The table lists the density and volume per atom of 8 crystals of space group P4/mbm, calculated with PET-OMAD-S in UPET. The mean atomic mass is not a result of the calculations. It follows from the formula.

```
crystal   density (g/cm³)  mean atomic mass (u)  volume per atom (Å³)
LiNbO3               4.37                  29.6                  11.2
WSe3                 4.99                 105.2                  35.0
Li2Ge5               5.48                  53.9                  16.3
La2MgNi2             6.45                  83.9                  21.6
Sc2Ni2Sn             6.59                  65.2                  16.4
ReWO6                7.25                  58.3                  13.3
La2InRh2             8.76                 119.7                  22.7
Hf3Ge2              12.31                 136.1                  18.4
```

The largest volume per atom belongs to WSe3 and the smallest volume per atom to LiNbO3. The mean atomic mass follows the volume per atom in most cases: a larger volume per atom, a higher mean atomic mass. The trend does not hold for WSe3 compared with Hf3Ge2. With a volume per atom of 35.0 Å³ against 18.4 Å³, WSe3 still has the lower mean atomic mass, 105.2 u against 136.1 u.